# Densities across crystals of two elements

I ran revPBE+D4 calculations in VASP 6.6.1 for 7 crystals of two elements, and the table collects their densities. I took the mean atomic mass straight from the formula, not from the calculations.

| crystal | structure | density (g/cm³) | mean atomic mass (u) |
|---|---|---|---|
| SiC | P6_3mc | 3.28 | 20.0 |
| AlN | wurtzite | 3.33 | 20.5 |
| BN | wurtzite | 3.54 | 12.4 |
| FeO | rock salt | 6.06 | 35.9 |
| GaN | wurtzite | 6.20 | 41.9 |
| SnO2 | P4_2/mnm | 6.78 | 50.2 |
| PbF2 | fluorite | 7.48 | 81.7 |

- Sorting by density puts the crystals roughly, but not exactly, in order of rising mean atomic mass.
- One case against the trend: for BN the density is 3.54 g/cm³ and the mean atomic mass is 12.4 u, for SiC the density is 3.28 g/cm³ and the mean atomic mass is 20.0 u. The higher density here comes with the lower mean atomic mass.
- SiC is less dense than BN even though its atoms are heavier. The reason is that they take up more room, with a volume per atom of 10.2 Å³ against 5.8 Å³. Density is mean atomic mass over volume per atom, so the larger volume outweighs the extra mass.
- Of all entries, PbF2 has the highest density, at 7.48 g/cm³, and SiC has the lowest, at 3.28 g/cm³.
- In the series BN 3.54 g/cm³, AlN 3.33 g/cm³, GaN 6.20 g/cm³, only one element changes, moving down its group, but the density neither rises nor falls all the way.